## Computed mean nearest-neighbour distances for crystals that contain tin

For 10 crystals that contain tin, the table gives the mean nearest-neighbour distances as calculated with MACE-MPA-0 in MACE. No calculation is needed for the mean atomic mass, which follows from the formula.

```
crystal     structure  mean nearest-neighbour distance (Å)  mean atomic mass (u)
La5Sn3       P6_3/mcm                                 3.30                   131
SrCaSn           Pnma                                 3.29                    82
LiAg2Sn       Heusler                                 2.88                    85
FeCoSn2          P2/m                                 2.62                    88
Ba2Sn3O8         C2/m                                 2.17                    58
NaScSn2O6       I-42m                                 2.13                    40
Nb2SnO6            R3                                 1.97                    45
GeSnO4        P-42_1m                                 1.94                    43
MgZnSiSnO6         R3                                 1.89                    33
Si2SnPbO8        Pmmm                                 1.86                    43
```

- As a tendency, crystals whose mean nearest-neighbour distance is larger also have a higher mean atomic mass.
- The tendency does not hold for SrCaSn and FeCoSn2: the mean nearest-neighbour distance of SrCaSn is larger (3.29 Å against 2.62 Å), but its mean atomic mass, 82 u, is lower than that of FeCoSn2, 88 u.
- The mean nearest-neighbour distance hardly separates La5Sn3 from SrCaSn, at 3.30 Å and 3.29 Å, while the mean atomic mass does, at 131 u and 82 u.
- Of the crystals listed, La5Sn3 has the largest mean nearest-neighbour distance, at 3.30 Å, and Si2SnPbO8 the smallest mean nearest-neighbour distance, at 1.86 Å.